**Calculated mean nearest-neighbour distance, surface energy and minimum direct gap of films with (110) faces**

This table holds calculated mean nearest-neighbour distance, surface energy and minimum direct gap for 12 films with (110) faces. The method is r2SCAN, and the program is VASP 6.6.1.

| crystal | crystal structure | film | mean nearest-neighbour distance (Å) | surface energy (J/m²) | minimum direct gap (eV) |
|---|---|---|---|---|---|
| Rb2ICl(110) | P4/mmm | 8.8 Å | 3.472 | 0.149 | 4.3 |
| CaBrCl(110) | P2/m | 7.1 Å | 2.713 | 0.302 | 5.2 |
| ZnTe(110) | zinc blende | 17.5 Å | 2.619 | 0.326 | 2.1 |
| CsYHgSe3(110) | Cmcm | 12.2 Å | 2.821 | 0.338 | 2.3 |
| BaO2(110) | I4/mmm | 16.0 Å | 1.889 | 0.488 | 2.7 |
| MgSe(110) | zinc blende | 10.5 Å | 2.524 | 0.546 | 3.4 |
| SnS2(110) | I-42d | 10.1 Å | 2.352 | 0.605 | 2.0 |
| TiO2(110) | P4_2/mnm | 13.0 Å | 1.872 | 0.655 | 2.5 |
| GaAs(110) | zinc blende | 14.3 Å | 2.440 | 0.728 | 1.3 |
| AlAs(110) | zinc blende | 6.1 Å | 2.436 | 0.917 | 0.8 |
| InN(110) | zinc blende | 5.4 Å | 2.092 | 1.568 | 0.9 |
| BP(110) | zinc blende | 14.4 Å | 1.939 | 2.100 | 1.6 |

Minimum direct gap ranges from 0.8 eV for AlAs(110) to 5.2 eV for CaBrCl(110). Crystals with a higher surface energy mostly have a smaller minimum direct gap. MgSe(110) and ZnTe(110) break the pattern. The surface energy of MgSe(110) is higher (0.546 J/m² against 0.326 J/m²), but its minimum direct gap is larger (3.4 eV against 2.1 eV).